Computed density and mean nearest-neighbour distance for crystals that contain carbon

In CP2K 2026.2, with rev-vdW-DF2, the density and mean nearest-neighbour distance were calculated for 19 crystals that contain carbon, and the table reports the results. Unlike the other columns, the mean atomic mass comes from the formula rather than from the calculations.

```
crystal,structure,density (g/cm³),mean nearest-neighbour distance (Å),mean atomic mass (u)
HfTa3C2,C2/m,14.489,2.198,124
Y2Re4SiGeC2,Amm2,11.003,2.206,105
Hf2AlC,P6_3/mmc,10.000,2.439,99
WC,zinc blende,12.665,2.028,98
Hf2TaC3,Immm,13.378,2.266,96
Hf4Nb3C7,C2/m,10.754,2.270,77
Ta2VC3,P-3m1,11.946,2.171,75
GeSn5C4,P3m1,6.223,2.268,71
Zr4CN2,I4/mmm,6.821,2.266,58
Ta2Si4GeC5,P3m1,6.671,1.974,51
TaSi5Ge3C3,P3m1,5.227,2.167,48
AlBTeC,P3m1,4.749,2.198,44
Si3Ge4C3,R3m,4.139,2.091,41
Si4GeSn2C5,Cm,4.774,1.973,40
NbPC2,P6_3mc,5.213,1.869,37
Si3GeC,R3m,3.295,2.137,34
Si5C3,Pm,2.853,1.850,22
LiAlC,half-Heusler,2.580,2.126,15
CO2,Pnma,1.661,1.182,15
```

Crystals with a higher mean atomic mass mostly have a larger mean nearest-neighbour distance as well. The tendency does not hold for WC and AlBTeC. Of the two, WC has the higher mean atomic mass (98 u against 44 u), while its mean nearest-neighbour distance is smaller: 2.028 Å against 2.198 Å. Among these crystals, Hf2AlC has the largest mean nearest-neighbour distance, at 2.439 Å, while CO2 has the smallest, at 1.182 Å.